Using PBEsol in GPAW, we computed the electron affinity, surface energy, mean nearest-neighbour distance and ionisation energy of 16 films with (010) faces. The table summarizes these results.

| crystal | crystal structure | film | electron affinity (eV) | surface energy (J/m²) | mean nearest-neighbour distance (Å) | ionisation energy (eV) |
|---|---|---|---|---|---|---|
| CaF2(010) | Pnma | 3.6 Å | 1.577 | 0.324 | 2.224 | 9.23 |
| TiO2(010) | P2_1/c | 9.7 Å | 2.181 | 2.215 | 1.881 | 4.17 |
| Sr3P4(010) | Fdd2 | 8.6 Å | 2.229 | 0.599 | 2.572 | 3.22 |
| Bi4PClO4(010) | C2/m | 3.8 Å | 3.403 | 0.468 | 2.236 | 4.36 |
| SnPb2S3(010) | Immm | 8.8 Å | 3.623 | 0.294 | 2.824 | 4.17 |
| BeCd4Te3Se2(010) | Cm | 6.5 Å | 3.822 | 0.329 | 2.513 | 5.48 |
| Li2LuBiS4(010) | C2/m | 9.6 Å | 3.868 | 0.820 | 2.530 | 4.99 |
| Ge3Sn2Te3Se2(010) | Cm | 8.3 Å | 4.045 | 0.259 | 2.706 | 4.56 |
| ZnInAgTe3(010) | Cm | 6.7 Å | 4.239 | 0.315 | 2.640 | 5.06 |
| Al5InAs6(010) | Cm | 12.2 Å | 4.370 | 0.806 | 2.460 | 5.29 |
| CdHg2Te3(010) | Imm2 | 13.8 Å | 4.420 | 0.185 | 2.776 | 5.03 |
| GaInS3(010) | Cc | 13.3 Å | 4.466 | 0.479 | 2.297 | 5.98 |
| Ta2O5(010) | Cmmm | 19.5 Å | 4.748 | 0.749 | 1.933 | 5.64 |
| Ta2S5(010) | Pmmn | 7.3 Å | 5.352 | 0.612 | 2.272 | 5.38 |
| GeSnO4(010) | Cmmm | 13.1 Å | 6.503 | 1.130 | 1.936 | 7.47 |
| TiSiO4(010) | Cmmm | 9.5 Å | 6.801 | 1.271 | 1.826 | 7.38 |

Crystals with a larger mean nearest-neighbour distance tend to have a lower surface energy. The trend is not strict. Li2LuBiS4(010) and CaF2(010) form an exception. Li2LuBiS4(010) leads in mean nearest-neighbour distance, with 2.530 Å against 2.224 Å. Its surface energy is higher nonetheless, with 0.820 J/m² against 0.324 J/m².